The table lists the effective hole mass, volume per atom and minimum direct gap of 6 crystals that contain titanium, as calculated with PBEsol in the unnamed code.

| crystal | hole mass (mₑ) | volume per atom (Å³) | minimum direct gap (eV) |
|---|---|---|---|
| MgHfTiO5 (Amm2) | 3.0 | 12.3 | 3.2 |
| TiSi2O6 (C222) | 2.1 | 15.7 | 4.3 |
| Sr2TiGeO6 (P-3m1) | 1.7 | 12.9 | 2.4 |
| BaTiAl2O6 (R32) | 1.0 | 10.7 | 1.7 |
| Ti2GaPt2Sb (I-42d) | 0.8 | 18.5 | 0.7 |
| CaTi2PbO6 (P4mm) | 0.8 | 12.1 | 2.8 |

Among the crystals listed, Ti2GaPt2Sb has the largest volume per atom, at 18.5 Å³, and BaTiAl2O6 the smallest, at 10.7 Å³. In the present data, the effective hole mass and the volume per atom are not related in any evident way.